The table below lists the Young's modulus and Debye temperature of 11 crystals that contain nickel, calculated with MACE-MPA-0 in MACE 0.3.16.

| crystal | structure | Young's modulus (GPa) | elastic Debye temperature (K) |
|---|---|---|---|
| NiRu2 | P4/nmm | 378 | 516.6 |
| CoNi5Pd2Si8 | Pm | 183 | 468.7 |
| Co2NiRh | Pmm2 | 260 | 466.2 |
| Co4NiCu3 | P2 | 215 | 451.9 |
| Fe2Co2NiPt | Amm2 | 212 | 393.4 |
| NiCu2Ru | I4/mmm | 171 | 371.1 |
| Fe2Co2Ni | R3m | 130 | 355.0 |
| TiFe3NiPt | Amm2 | 163 | 350.1 |
| Al4Ni2PtIr | Pmm2 | 144 | 330.6 |
| Ni3CuAg2Sn2 | Pm | 85 | 245.6 |
| Ni6Pt2Si3Ge | P3m1 | 64 | 218.7 |

In most cases, a crystal with a higher Young's modulus than another also has the higher Debye temperature of the two. Against this tendency, the Debye temperature of Co4NiCu3 is lower than that of CoNi5Pd2Si8, 451.9 K as opposed to 468.7 K, even though Co4NiCu3 has the higher Young's modulus of the two (215 GPa as opposed to 183 GPa). Among these crystals, NiRu2 shows the highest Debye temperature (516.6 K), while Ni6Pt2Si3Ge shows the lowest (218.7 K).

From calculations alone, it cannot be told whether all of these crystals can be made, and a number of them exist only on paper.